**Volume per atom and maximum zone-centre phonon frequency without LO shift for crystals of four elements**

Each of the 15 crystals of four elements below appears with its volume per atom and maximum zone-centre phonon frequency without LO shift, computed with MACE-MPA-0 in MACE 0.3.16.

```
crystal     structure  volume per atom (Å³)  max. phonon at Γ, no LO shift (cm⁻¹)
ZrFeBC           P4mm                  10.9                                869.67
Sc2TaN3O         Immm                  12.8                                827.86
KScHf2O6        I-42m                  12.9                                779.72
KLaZr2O6        I-42m                  14.3                                724.51
Sr3TiSnO7        I4mm                  14.0                                721.18
TaFePb2O6      P4/mmm                  13.3                                671.09
LuSc3AlN5         R3m                  11.3                                670.40
RuMoSiC          P3m1                  11.9                                421.47
TiAl3Co3Mo       R-3m                  13.2                                381.24
CsAlTeS          Pmm2                  36.7                                340.31
CuBiSCl2         Cmcm                  22.8                                328.06
FeNi2Pd2Pt         C2                  13.7                                240.71
KLiNb2Se6         R32                  25.1                                238.29
Zr2HfTiSe8       Pmm2                  22.7                                197.46
GaCd2CuTe4         Cm                  32.6                                180.87
```

Of all entries, CsAlTeS has the largest volume per atom (36.7 Å³) and ZrFeBC the smallest (10.9 Å³). Where the maximum zone-centre phonon frequency without LO shift is higher, the volume per atom is in most cases smaller. One case against the tendency: KLaZr2O6, with a higher maximum zone-centre phonon frequency without LO shift than RuMoSiC (724.51 cm⁻¹ against 421.47 cm⁻¹), has a volume per atom of 14.3 Å³, which is larger than the 11.9 Å³ of RuMoSiC. A calculated result does not mean that a crystal can be made. Some entries here exist only on paper.